### Longitudinal speed of sound, Young's modulus and band gap calculated for crystals that contain arsenic

The table below gives the longitudinal speed of sound, Young's modulus and band gap of 14 crystals that contain arsenic. All values were obtained from PBEsol calculations carried out in the unnamed plane-wave code.

| crystal | structure | longitudinal speed of sound (km/s) | Young's modulus (GPa) | band gap (eV) |
|---|---|---|---|---|
| InAs | Immm | 3.94 | 73.3 | 0.0 |
| TaMoAsC | P3m1 | 6.21 | 354.0 | 0.0 |
| Li5MoAs2N | P4/mmm | 6.03 | 130.9 | 0.0 |
| AlGa3Sb3As | Cm | 4.34 | 79.8 | 0.0 |
| Ca2AsH | P4/mmm | 5.46 | 80.8 | 0.0 |
| ZnCd3As8 | C222 | 3.62 | 57.8 | 0.3 |
| FeAsI | Pmn2_1 | 4.96 | 165.7 | 0.3 |
| In4AsP3 | Cm | 4.58 | 79.7 | 0.3 |
| GaIn2AsP2 | Cm | 4.79 | 88.7 | 0.4 |
| Al7Sb3As4 | R3m | 5.20 | 85.9 | 0.5 |
| Ga3AlAs4 | P-4m2 | 5.09 | 105.7 | 0.7 |
| Ba2MgAs2 | Cmc2_1 | 3.78 | 56.1 | 0.8 |
| AlGa5As3P3 | Cm | 5.58 | 116.8 | 1.0 |
| BaBiAsO6 | P312 | 4.80 | 100.9 | 1.7 |

TaMoAsC shows the highest Young's modulus (354.0 GPa) and Ba2MgAs2 the lowest (56.1 GPa). The longitudinal speed of sound and the Young's modulus broadly increase together across the table. Ca2AsH and FeAsI depart from this pattern: with 5.46 km/s against 4.96 km/s, Ca2AsH has the higher longitudinal speed of sound, yet its Young's modulus of 80.8 GPa is lower than the 165.7 GPa found for FeAsI.